## Crystals that contain ruthenium: densities of states near the Fermi level

Below you'll find 10 crystals that contain ruthenium with their densities of states near the Fermi level. These are calculated values. The method was PBEsol, run in GPAW 26.7.0. The crystal structures had been relaxed beforehand with PBE, a different method from the one used here. Unlike the other columns, the mean atomic mass is fixed by the formula.

```
crystal            mean atomic mass (u)  DOS within 0.2 eV of the Fermi level (states/eV per atom)
CoAg2Ru (Heusler)                  93.9                                                      1.158
RuMo (R-3m)                        98.5                                                      1.046
Co7Ru (Cmm2)                       64.2                                                      1.245
IrRu3Si4 (Pm)                      76.0                                                      0.510
ZnRuB4 (Pmm2)                      34.9                                                      0.383
FeRuSb2O6 (C2/m)                   49.6                                                      0.697
K2RuBr3Cl3 (R3m)                   58.4                                                      0.637
NiPdRuSi6 (I4mm)                   48.3                                                      0.299
CoNiRuSi6 (P3m1)                   43.0                                                      0.384
Al3NiRu2 (P-3m1)                   57.0                                                      0.242
```

Crystals with a higher density of states near the Fermi level mostly have a higher mean atomic mass as well. It is a tendency, not a strict rule. Against this, CoNiRuSi6 has a higher density of states near the Fermi level than Al3NiRu2 (0.384 states/eV per atom against 0.242 states/eV per atom). Its mean atomic mass, 43.0 u, is lower than that of Al3NiRu2, 57.0 u. Co7Ru and RuMo form a further exception. Co7Ru has 1.245 states/eV per atom for its density of states near the Fermi level and RuMo has 1.046 states/eV per atom, so the density of states near the Fermi level of Co7Ru is higher. Even so, Co7Ru has a mean atomic mass of 64.2 u, which is lower than the 98.5 u of RuMo. The density of states near the Fermi level ranges from 0.242 states/eV per atom for Al3NiRu2 to 1.245 states/eV per atom for Co7Ru. For the 3 crystals that contain nickel, I get a mean density of states near the Fermi level of 0.308 states/eV per atom. The remaining ones give 0.811 states/eV per atom.